**Crystals that contain sulfur: effective electron mass, mean nearest-neighbour distance, band gap and effective hole mass**

We calculate the effective electron mass, mean nearest-neighbour distance, band gap and effective hole mass of 17 crystals that contain sulfur with r2SCAN in VASP 6.6.1 and collect the values in the table below.

| crystal | structure | electron mass (mₑ) | mean nearest-neighbour distance (Å) | band gap (eV) | hole mass (mₑ) |
|---|---|---|---|---|---|
| Li2ZnSnS4 | Pc | 0.4 | 2.368 | 2.77 | 0.799 |
| Li2MgSnSe3S | Pc | 0.4 | 2.465 | 2.51 | 0.673 |
| Zn3SeS2 | Imm2 | 0.2 | 2.349 | 2.32 | 0.382 |
| MgZn7Se2S6 | P3m1 | 0.2 | 2.353 | 2.16 | 0.454 |
| Cd2Bi2S4IBr | Cm | 0.4 | 2.665 | 2.10 | 1.380 |
| Mg2ZnCd2Se2S3 | Cm | 0.2 | 2.454 | 2.08 | 0.742 |
| Sr3PbS4 | Pm-3m | 0.2 | 3.013 | 1.76 | 0.181 |
| Zn3CdSe3S | R3m | 0.1 | 2.421 | 1.68 | 0.320 |
| AgHgSCl | Pmma | 0.4 | 2.500 | 1.68 | 1.528 |
| Rb2Pt3S4 | Fmmm | 0.9 | 2.625 | 1.61 | 1.082 |
| CaYCu3S4 | P-43m | 0.3 | 2.518 | 1.58 | 1.179 |
| K2VAgS4 | Fddd | 4.6 | 2.490 | 1.55 | 1.239 |
| MgHgS2 | P-4m2 | 0.2 | 2.479 | 1.51 | 0.425 |
| Sc2CdS4 | spinel | 0.3 | 2.546 | 1.37 | 0.486 |
| BeCd5Se3S3 | P3m1 | 0.1 | 2.482 | 1.23 | 0.410 |
| Zr3HfS8 | Amm2 | 0.2 | 2.532 | 1.17 | 0.431 |
| Zn2Cd2TeSeS2 | Pm | 0.1 | 2.459 | 0.64 | 0.315 |

Of all entries, AgHgSCl reaches the largest effective hole mass (1.528 mₑ), while Sr3PbS4 stays at the smallest (0.181 mₑ). The table shows a tendency for the effective electron mass to increase with the effective hole mass. BeCd5Se3S3 breaks the pattern relative to Sr3PbS4. Its effective hole mass is larger (0.410 mₑ against 0.181 mₑ), and still its effective electron mass is smaller (0.1 mₑ against 0.2 mₑ).

Whether every one of these crystals can be made remains open, since calculations of this kind do not show it. Some exist only on paper.